All values in the table come from r2SCAN calculations in the unnamed code, and they cover the substitution energy and density of states near the Fermi level of 14 point defects in crystals that contain phosphorus.

| crystal | crystal structure | defect | substitution energy (eV) | DOS within 0.4 eV of the Fermi level (states/eV per atom) |
|---|---|---|---|---|
| La2PN | R-3m | O-doped, +1% biaxial strain in the (0001) plane, cell of 28 atoms | -3.7 | 0.12 |
| InP | rock salt | Cl-doped, cell of 32 atoms | -2.3 | 0.37 |
| AlP | NiAs type | S-doped, cell of 48 atoms | -1.3 | 0.09 |
| Mg4P2Se | P4/mmm | Cl-doped, cell of 28 atoms | -1.2 | 0.31 |
| Mo3P2C | R32 | B-doped, cell of 24 atoms | -0.9 | 0.41 |
| AlGa2PN2 | P3m1 | O-doped, cell of 36 atoms | -0.8 | 0.08 |
| Sc2BiP | P6_3/mmc | Sb-doped, cell of 32 atoms | -0.6 | 0.41 |
| CuPSe | Pnma | Zn-doped, cell of 24 atoms | -0.4 | 0.19 |
| In3Sb2P | P3m1 | Te-doped, cell of 24 atoms | 0.0 | 0.12 |
| Ba3P | P6_3/mcm | Sr-doped, cell of 24 atoms | 0.0 | 1.06 |
| LiFeP | P4/nmm | Cu-doped, cell of 24 atoms | 0.2 | 0.35 |
| BaPtP | P2_13 | As-doped, cell of 48 atoms | 0.2 | 0.38 |
| TaNbAsP | Imm2 | Si-doped, cell of 36 atoms | 1.0 | 0.22 |
| Hf4BiAsP2 | P-6m2 | Ta-doped, cell of 32 atoms | 1.3 | 0.25 |

For these crystals, the density of states near the Fermi level does not follow the substitution energy in any obvious way. Looking at substitution energy, Ta-doped Hf4BiAsP2 comes out highest at 1.3 eV and O-doped La2PN lowest at -3.7 eV. The defects are neutral, and their energies are for atoms exchanged with the pure elements.